**Computed densities, crystals of space group P4/mmm**

Here we list 8 crystals of space group P4/mmm together with their densities. The values are results of r2SCAN calculations that we run in the unnamed plane-wave code. We take the mean atomic mass from the formula, not from the calculations.

| crystal | mean atomic mass (u) | density (g/cm³) |
|---|---|---|
| RbAgBr2 | 88.29 | 4.52 |
| LaLuAs2 | 115.93 | 7.25 |
| Mg2SO | 24.17 | 2.90 |
| Cd2TeO | 92.10 | 7.15 |
| RbZn4S3 | 55.40 | 3.99 |
| NaScSe2 | 56.47 | 4.31 |
| Sr2TeS | 83.72 | 4.22 |
| La2In8Rh | 118.12 | 7.77 |

Of all crystals in the table, La2In8Rh has the highest density (7.77 g/cm³) and Mg2SO the lowest (2.90 g/cm³). As a rule, where the mean atomic mass is higher, the density is higher too. One departure is seen for Sr2TeS, whose mean atomic mass of 83.72 u is higher than the 56.47 u of NaScSe2, while its density of 4.22 g/cm³ is lower than the 4.31 g/cm³ of NaScSe2. Density is mass per volume, which for a crystal means the mean atomic mass divided by the volume per atom. With u and Å³ as units, we multiply by 1.6605 to reach g/cm³. The 3 crystals that contain sulfur have a mean density of 3.70 g/cm³, the others one of 6.20 g/cm³.